Comparison of c-axis product of resistivity and mean free path, Fermi velocity, minimum optical phonon frequency and basal-plane Drude plasma energy across crystals of two elements

The table below lists the c-axis product of resistivity and mean free path, Fermi velocity, minimum optical phonon frequency and basal-plane Drude plasma energy of 8 crystals of two elements, all calculated with r2SCAN in the unnamed plane-wave code.

```
crystal  structure  c-axis product of resistivity and mean free path (×10⁻¹⁶ Ω m²)  mean Fermi velocity (×10⁵ m/s)  min. optical phonon at Γ (cm⁻¹)  basal-plane Drude plasma energy (eV)
Sr2N          R-3m                                                          277.88                           5.196                           101.60                                 3.126
AgRu          R-3m                                                            6.50                           3.748                           100.92                                 7.892
Cu2Rh    CdI2 type                                                            7.98                           3.766                            98.73                                 7.010
Cu2Ru    CdI2 type                                                            9.20                           4.531                           105.26                                 7.446
In2Co       P4/mmm                                                           18.84                           5.089                            80.73                                 5.628
AgPt        P4/nmm                                                           16.41                           4.503                            74.84                                 6.829
LiPd       WC type                                                           34.86                           8.081                           190.48                                 7.269
TiCu2       P6/mmm                                                            6.30                           4.335                            80.46                                 4.626
```

The Fermi velocity is highest for LiPd and lowest for AgRu, at 8.081 ×10⁵ m/s and 3.748 ×10⁵ m/s respectively. A larger c-axis product of resistivity and mean free path tends to go with a higher Fermi velocity, although not in every case. This does not hold for Sr2N and LiPd. The c-axis product of resistivity and mean free path of Sr2N is larger (277.88 ×10⁻¹⁶ Ω m² against 34.86 ×10⁻¹⁶ Ω m²), but its Fermi velocity of 5.196 ×10⁵ m/s is lower than the 8.081 ×10⁵ m/s of LiPd.